**Computed mean nearest-neighbour distance, minimum direct gap and effective hole mass, crystals that contain rubidium**

The table lists the mean nearest-neighbour distance, minimum direct gap and effective hole mass of 8 crystals that contain rubidium, calculated with WC in SIESTA.

```json
[
  {"crystal": "RbLaSe2 (R-3m)", "mean nearest-neighbour distance (Å)": 3.126, "minimum direct gap (eV)": 2.49, "hole mass (mₑ)": 0.587},
  {"crystal": "RbLiCu2Te2 (P-3m1)", "mean nearest-neighbour distance (Å)": 2.821, "minimum direct gap (eV)": 0.89, "hole mass (mₑ)": 0.245},
  {"crystal": "RbInS2 (I4/mcm)", "mean nearest-neighbour distance (Å)": 2.740, "minimum direct gap (eV)": 2.13, "hole mass (mₑ)": 0.726},
  {"crystal": "Rb2LiLuCl6 (R-3m)", "mean nearest-neighbour distance (Å)": 2.740, "minimum direct gap (eV)": 5.07, "hole mass (mₑ)": 1.652},
  {"crystal": "RbBiO2 (R-3m)", "mean nearest-neighbour distance (Å)": 2.558, "minimum direct gap (eV)": 1.48, "hole mass (mₑ)": 1.621},
  {"crystal": "Rb2KBiF6 (Fm-3m)", "mean nearest-neighbour distance (Å)": 2.506, "minimum direct gap (eV)": 4.86, "hole mass (mₑ)": 1.832},
  {"crystal": "Rb2CaH4 (I4/mmm)", "mean nearest-neighbour distance (Å)": 2.423, "minimum direct gap (eV)": 3.17, "hole mass (mₑ)": 1.357},
  {"crystal": "RbClO3 (R3m)", "mean nearest-neighbour distance (Å)": 1.832, "minimum direct gap (eV)": 4.61, "hole mass (mₑ)": 2.748}
]
```

The mean nearest-neighbour distance ranges from 1.832 Å for RbClO3 to 3.126 Å for RbLaSe2. Crystals with larger effective hole masses mostly have smaller mean nearest-neighbour distances. The trend does not always hold. Rb2LiLuCl6 has a larger effective hole mass than Rb2CaH4 (1.652 mₑ against 1.357 mₑ), yet its mean nearest-neighbour distance is larger: 2.740 Å compared with 2.423 Å.